**Density and volume per atom across crystals of three elements**

For 13 crystals of three elements I calculated the density and volume per atom with PBE, using VASP 6.6.1, and collected the results in the table below.

```
crystal,structure,density (g/cm³),volume per atom (Å³)
LiCu3O8,Amm2,3.9,11.549
Zr2NbN3,C2/m,7.5,11.660
Hf2CN,C2/m,13.1,12.127
K3W4O12,Im-3m,7.1,12.775
ErNbO4,Cmmm,6.7,13.415
CdSn2O5,Cmcm,6.1,14.716
Si5GeC2,Pmm2,3.3,15.105
Ag3Pd3Sn2,R-3m,10.1,18.019
CeAsP,P4/nmm,6.3,21.644
TaNbS5,Pm,4.2,24.726
SnPb3S4,Pm-3m,6.8,26.657
InAgBi2,Immm,9.3,28.629
In8Sb3As5,Pm,5.4,32.154
```

Volume per atom and density don't seem to be connected in any obvious way here. It helps to keep one relation in mind: density equals mean atomic mass over volume per atom. In units of u and Å³, a factor of 1.6605 converts the result to g/cm³. The highest density in the table belongs to Hf2CN (13.1 g/cm³). The lowest belongs to Si5GeC2 (3.3 g/cm³).